# The maximum gap near the Fermi level and change in volume per atom of point defects in crystals that contain yttrium

The table covers 11 point defects in crystals that contain yttrium. Its columns give the maximum gap near the Fermi level and change in volume per atom. Every value comes from a calculation with PBEsol in VASP 6.6.1.

```
crystal,crystal structure,defect,max. gap near the Fermi level (eV),change in volume (%)
Cs2NaYF6,Fm-3m,"Sc-doped, cell of 40 atoms",7.12,-1.55
LuYF6,P2/m,"Sc-doped, cell of 32 atoms",6.06,-2.22
YScSi2O7,C2,14.3% N,2.89,2.77
KYSO,Pmm2,12.5% Cl,1.63,4.09
RbYSO,Pmm2,"Te-doped, cell of 32 atoms",1.07,2.20
YAlN2,R-3m,"Hg-doped, cell of 28 atoms",0.98,-0.60
Y3InN4,R-3m,"Zr-doped, cell of 32 atoms",0.73,-1.33
Y2ScGaN4,R-3m,12.5% Ca,0.62,-0.06
YScInN3,I4mm,3.7% O,0.61,-0.10
YSc3Al2N6,Pmm2,16.7% O,0.58,-0.64
CsY2AsC,P4mm,"N-doped, cell of 30 atoms",0.33,-1.25
```

The table shows no clear relation between the change in volume per atom and the maximum gap near the Fermi level. The mean change in volume per atom is 3.02 % for the 3 crystals that contain oxygen. It is −0.97 % for the remaining ones. For KYSO with 12.5% Cl, the change in volume per atom is 4.09 %. No other crystal here reaches that. At the other end stands Sc-doped LuYF6, with −2.22 %.